This table covers 7 films with (100) faces. Their minimum direct gap and electron affinity were obtained from calculations with vdW-DF-cx in SIESTA 5.4.2. A relaxation with r2SCAN preceded these calculations and supplied the crystal structures.

```
crystal         crystal structure    film  minimum direct gap (eV)  electron affinity (eV)
BaH2(100)                    Pnma  16.6 Å                      3.2                    1.64
NaLuSeS(100)               I4_1md  11.2 Å                      2.2                    2.87
BaLi2GeS4(100)              I-42m  16.7 Å                      2.2                    3.79
ZnCd2SeS2(100)              I-4m2   8.1 Å                      1.7                    4.10
Al5AsP4(100)                 Imm2   7.8 Å                      1.4                    4.14
B3P2N(100)                   Imm2   9.0 Å                      1.4                    4.64
WO3(100)                   P4/ncc  13.1 Å                      1.1                    7.28
```

Crystals with a larger electron affinity generally have a smaller minimum direct gap.